### Crystals of space group Pmm2 that contain silicon: density, bulk modulus and volume per atom

The table lists the density, bulk modulus and volume per atom of 13 crystals of space group Pmm2 that contain silicon, calculated with PET-MAD-S 1.6 in UPET.

| crystal | density (g/cm³) | bulk modulus (GPa) | volume per atom (Å³) |
|---|---|---|---|
| TaW3Si3Ge | 12.3 | 196 | 15.020 |
| NbWSiC | 9.7 | 232 | 13.611 |
| Hf2WMoSi4 | 9.6 | 163 | 16.279 |
| HfTiWMoSi4 | 8.3 | 153 | 15.432 |
| TiNbMo2Si4 | 6.2 | 167 | 14.908 |
| TiTaVMoSi8 | 6.0 | 151 | 13.767 |
| HfSi3Ge2C2 | 5.6 | 117 | 16.003 |
| Si5Ge8Pb3 | 5.6 | 61 | 24.994 |
| BaCaPd2Si2 | 5.2 | 72 | 23.746 |
| Si5Ge8Sn3 | 4.7 | 66 | 23.981 |
| BaCaCd2Si2 | 4.7 | 45 | 27.273 |
| BaCaCu2Si2 | 4.4 | 58 | 22.758 |
| Si5Ge2C5 | 3.9 | 165 | 12.222 |

Where the volume per atom is larger, the bulk modulus is mostly lower. Compare TaW3Si3Ge and TiTaVMoSi8: the volume per atom is 15.020 Å³ for TaW3Si3Ge and 13.767 Å³ for TiTaVMoSi8, while the bulk modulus is 196 GPa and 151 GPa. So the crystal with the larger volume per atom here has the higher bulk modulus.

The same holds for Si5Ge8Sn3 and BaCaCu2Si2: although the volume per atom of Si5Ge8Sn3 is larger, at 23.981 Å³ against 22.758 Å³ for BaCaCu2Si2, the bulk modulus of Si5Ge8Sn3 is higher, at 66 GPa against 58 GPa. The highest bulk modulus in the table belongs to NbWSiC, at 232 GPa, and the lowest to BaCaCd2Si2, at 45 GPa. NbWSiC and TiTaVMoSi8 have nearly the same volume per atom, 13.611 Å³ and 13.767 Å³, but clearly different bulk moduli, 232 GPa and 151 GPa.